Maximum atomic spin moment and maximum gap near the Fermi level of point defects in crystals that contain oxygen

Each row gives maximum atomic spin moment and maximum gap near the Fermi level for one of 7 point defects in crystals that contain oxygen. The values come from MS2 calculations in VASP. Relaxation of the structures was done earlier with PBE, not with the method used here.

| crystal | crystal structure | defect | max. spin moment of an atom (μB) | max. gap near the Fermi level (eV) |
|---|---|---|---|---|
| NaAlSi2O6 | C2/c | Na vacancy, cell of 39 atoms | 0.15 | 5.59 |
| MgCO3 | R-3c | 25% B | 0.28 | 4.60 |
| LaYTa2O8 | P2 | 12.5% Cl | 0.63 | 3.97 |
| ZrHf3O8 | P1 | Hf vacancy (site 1 of 3), cell of 23 atoms | 0.67 | 2.88 |
| KNbO3 | P4mm | Nb vacancy, cell of 29 atoms | 0.81 | 1.77 |
| ScTaO4 | I4_1md | Ta vacancy, cell of 35 atoms | 0.86 | 1.98 |
| CaZrNb2O8 | C2 | Nb vacancy (site 1 of 2), cell of 23 atoms | 0.89 | 1.43 |

The maximum gap near the Fermi level and the maximum atomic spin moment tend to move in opposite directions in this table. The Ta vacancy in ScTaO4 and the Nb vacancy in KNbO3 go against this tendency. The Ta vacancy in ScTaO4 has the larger maximum gap near the Fermi level of the two (1.98 eV against 1.77 eV). Yet its maximum atomic spin moment is larger: 0.86 μB against 0.81 μB. The Na vacancy in NaAlSi2O6 and the Nb vacancy in CaZrNb2O8 mark the two ends of the maximum gap near the Fermi level range. The value is 5.59 eV for the Na vacancy in NaAlSi2O6 and 1.43 eV for the Nb vacancy in CaZrNb2O8.